Results for the density, volume per atom and band gap of crystals that contain oxygen

The table lists the density, volume per atom and band gap of 8 crystals that contain oxygen, calculated with PBE+D3(BJ) in the unnamed plane-wave code. Values of the mean atomic mass were taken from the formula of each crystal rather than from the calculations.

```
crystal         structure  density (g/cm³)  volume per atom (Å³)  mean atomic mass (u)  band gap (eV)
Sn3O4                Pmmm             5.55                  18.0                  60.0           0.00
BaZrO3   cubic perovskite             6.18                  14.8                  55.3           3.22
HfO2               P2_1/c            10.02                  11.6                  70.2           4.04
ZrO2             P4_2/nmc             6.04                  11.3                  41.1           4.05
HfO2               Pca2_1            10.38                  11.2                  70.2           4.40
CrO2             P6_3/mmc             4.75                   9.8                  28.0           0.17
SiO2               rutile             4.21                   7.9                  20.0           5.30
Li2O         antifluorite             2.14                   7.7                  10.0           5.11
```

Of the crystals listed, SiO2 had the largest band gap (5.30 eV) and Sn3O4 the smallest (0.00 eV). Across the table, the volume per atom mostly decreased where the band gap increased. One deviation concerned HfO2 (P2_1/c) and CrO2. Although HfO2 (P2_1/c) had the larger band gap, with 4.04 eV against 0.17 eV, its volume per atom (11.6 Å³) was larger than that of CrO2 (9.8 Å³).